Calculated effective electron mass and effective hole mass of crystals of space group P3m1

Here we list 11 crystals of space group P3m1 together with their effective electron mass and effective hole mass. The values are results of r2SCAN+D4 calculations that we run in VASP. All structures come from a prior relaxation with PBE+D3(BJ). Unlike the other values, the mean atomic mass follows directly from the formula.

\begin{tabular}{lrrr}
\hline
crystal & electron mass (mₑ) & mean atomic mass (u) & hole mass (mₑ) \\
\hline
In4TeSeS2 & 0.11 & 91 & 0.33 \\
GaInSeS & 0.16 & 74 & 0.29 \\
In4Se3S & 0.12 & 91 & 0.22 \\
GaIn3Se4 & 0.11 & 91 & 0.21 \\
Ga4TeSeS2 & 0.17 & 69 & 0.27 \\
Ga8Te3Se3S2 & 0.16 & 78 & 0.29 \\
GaIn3Se3S & 0.13 & 85 & 0.25 \\
Al4Se3S & 0.70 & 47 & 0.49 \\
Ga3InTeSe3 & 0.12 & 86 & 0.21 \\
Al8Te3Se3S2 & 0.54 & 56 & 0.33 \\
Ga3InSe3S & 0.15 & 74 & 0.30 \\
\hline
\end{tabular}

A mean effective electron mass of 0.13 mₑ holds for the 7 crystals that contain indium, against 0.39 mₑ for the remaining ones. The table shows a tendency for mean atomic mass to fall where effective electron mass rises. The tendency does not hold for Ga8Te3Se3S2 and Ga3InSe3S. With 0.16 mₑ against 0.15 mₑ, Ga8Te3Se3S2 has the larger effective electron mass, yet its mean atomic mass (78 u) is higher than that of Ga3InSe3S (74 u).